## Calculated band gaps of crystals of three elements

For 20 crystals of three elements, the band gaps were calculated with HSE06+D3(BJ), using VASP, and are collected in the table. Structural relaxation had been carried out separately, with PBEsol, prior to these calculations. No calculation is involved in the mean atomic mass, which is fixed by the formula.

| crystal | band gap (eV) | mean atomic mass (u) |
|---|---|---|
| Al2PN (P-4m2) | 0.000 | 24.7 |
| Al3SbAs4 (P-43m) | 0.000 | 62.8 |
| Ga3InSb4 (P-43m) | 0.637 | 101.4 |
| Ga2SbAs (P-4m2) | 0.692 | 84.0 |
| NaAlGe (half-Heusler) | 0.787 | 40.9 |
| Ga2SbP (P-4m2) | 0.890 | 73.0 |
| Al3BAs4 (R3m) | 1.091 | 48.9 |
| GeSnN2 (Ima2) | 1.125 | 54.8 |
| Cd3HgSe4 (Pm) | 1.141 | 106.7 |
| CuBiS2 (Pnma) | 1.229 | 84.2 |
| GaCuSe2 (I-42d) | 1.367 | 72.8 |
| AlInAs2 (P-4m2) | 1.514 | 72.9 |
| B4AsN3 (P-43m) | 1.540 | 20.0 |
| Ca3PN (Pnma) | 2.128 | 33.0 |
| AlIn2N3 (P-3m1) | 2.266 | 49.8 |
| AlGa3P4 (P-43m) | 2.273 | 45.0 |
| RbAgBr2 (P-3m1) | 3.576 | 88.3 |
| RbLiS (P4/nmm) | 4.038 | 41.5 |
| ZnBeS2 (P-4m2) | 4.077 | 34.6 |
| RbAgCl2 (P-3m1) | 4.093 | 66.1 |

No consistent tendency links the band gap to the mean atomic mass among the listed crystals. The mean band gap is 3.902 eV for the 3 crystals that contain rubidium and 1.339 eV for all others. A similar mean atomic mass, 40.9 u for NaAlGe and 41.5 u for RbLiS, is accompanied by a clearly different band gap: 0.787 eV and 4.038 eV respectively.